### Crystals of space group Cm: minimum direct gaps

9 crystals of space group Cm listed. Their minimum direct gaps were calculated with LDA, run in GPAW. Relaxation was done separately, with PBEsol. Mean atomic mass was taken from the chemical formula. No calculation involved.

```
crystal,minimum direct gap (eV),mean atomic mass (u)
AlGaB2N4,4.03,21.8
LuAlGa2O6,2.86,43.7
AlGaIn2O6,1.51,42.2
AlGa2P3,1.44,43.2
AlGaIn2S6,1.41,51.9
Cs2RbKS6,1.35,58.3
AlGaIn2Se6,0.74,80.0
Mn2CuBiSe4,0.62,87.3
Ge3Sn2Te4Se,0.28,104.5
```

AlGaB2N4 has the largest minimum direct gap in the table, 4.03 eV. Ge3Sn2Te4Se has the smallest, 0.28 eV. Most crystals here follow one pattern. The larger the minimum direct gap, the lower the mean atomic mass. A few break it. Compare LuAlGa2O6 and AlGaIn2O6. LuAlGa2O6 has the larger minimum direct gap, 2.86 eV against 1.51 eV. But its mean atomic mass is higher, 43.7 u against 42.2 u. Series with one element swapped down its group: AlGaIn2O6 1.51 eV, AlGaIn2S6 1.41 eV, AlGaIn2Se6 0.74 eV. Each step lowers minimum direct gap. Average minimum direct gap: 0.55 eV over the 3 crystals that contain selenium, 2.10 eV over all others.